# Table of change in volume per atom and distance to the site's neighbours for point defects in crystals that contain gallium

The table below lists the change in volume per atom and distance to the site's neighbours of 13 point defects in crystals that contain gallium. I calculated all values with MACE-MPA-0 in MACE.

| crystal | crystal structure | defect | change in volume (%) | mean distance to neighbours (Å) |
|---|---|---|---|---|
| AlGaO3 | R32 | 25% Ge | 0.9 | 1.9786 |
| Ga3As2P | P3m1 | C-doped, +0.5% biaxial strain in the (0001) plane, cell of 24 atoms | -1.5 | 2.1284 |
| Ga3AlN4 | Pm | Pb-doped, cell of 32 atoms | 3.7 | 2.2125 |
| AlGa2In3N6 | P3m1 | Cd-doped, cell of 36 atoms | 2.6 | 2.2770 |
| GaIn5As3N3 | P31m | 20% Ge | 0.0 | 2.4237 |
| ScAlGaN3 | P3m1 | 16.7% S | 13.0 | 2.4334 |
| GaBP2 | R3m | 25% Cd | 2.8 | 2.4365 |
| GaIn3As2P2 | P-4m2 | Si-doped, cell of 32 atoms | -0.6 | 2.4548 |
| Ga3In3SbAs5 | Cm | P-doped, cell of 36 atoms | -0.7 | 2.4953 |
| AlGa3In2P6 | Cm | 16.7% Cd | -0.1 | 2.5549 |
| Ga2SbAs | P-4m2 | 25% Sn, +2.4% biaxial strain in the (001) plane | 0.2 | 2.6385 |
| GaAs | wurtzite | Te-doped, cell of 36 atoms | 2.2 | 2.7807 |
| AlGa | R-3m | 6.25% Sn | 1.6 | 2.9890 |

The distance to the site's neighbours and the change in volume per atom do not appear to be related in any clear way here. ScAlGaN3 with 16.7% S and GaBP2 with 25% Cd have nearly the same distance to the site's neighbours, 2.4334 Å and 2.4365 Å, but clearly different changes in volume per atom: 13.0 % and 2.8 %. The distance to the site's neighbours ranges from 1.9786 Å for AlGaO3 with 25% Ge to 2.9890 Å for AlGa with 6.25% Sn.